# Calculated Fermi velocity, volume per atom and formation energy of crystals of two elements

We report the Fermi velocity, volume per atom and formation energy of 12 crystals of two elements, calculated at the r2SCAN level with GPAW.

| crystal | structure | mean Fermi velocity (×10⁵ m/s) | volume per atom (Å³) | formation energy (eV/atom) |
|---|---|---|---|---|
| MnSi2 | I4/mmm | 4.893 | 11.649 | -0.188 |
| IrRu3 | Pmm2 | 5.974 | 13.711 | -0.046 |
| CoSi2 | fluorite | 7.894 | 12.628 | -0.395 |
| HfN | rock salt | 11.103 | 11.620 | -1.886 |
| TiAg | CsCl type | 3.689 | 17.405 | 0.102 |
| LiIn | Fd-3m | 5.580 | 19.770 | -0.365 |
| CdPd | P4/mmm | 10.346 | 16.933 | -0.466 |
| Al2Au | antifluorite | 11.309 | 18.195 | -0.484 |
| WS | WC type | 5.750 | 14.419 | 0.131 |
| Zr2Cu | I4/mmm | 4.146 | 19.299 | -0.142 |
| NiW2 | fluorite | 3.957 | 15.764 | 0.831 |
| PtGe2 | P6/mmm | 6.309 | 16.900 | 0.388 |

In general, Fermi velocity falls as formation energy rises in this set. Compared with MnSi2, PtGe2 has a higher formation energy (0.388 eV/atom versus -0.188 eV/atom) and yet a higher Fermi velocity (6.309 ×10⁵ m/s versus 4.893 ×10⁵ m/s). Across the set, formation energy spans -1.886 eV/atom (HfN) to 0.831 eV/atom (NiW2).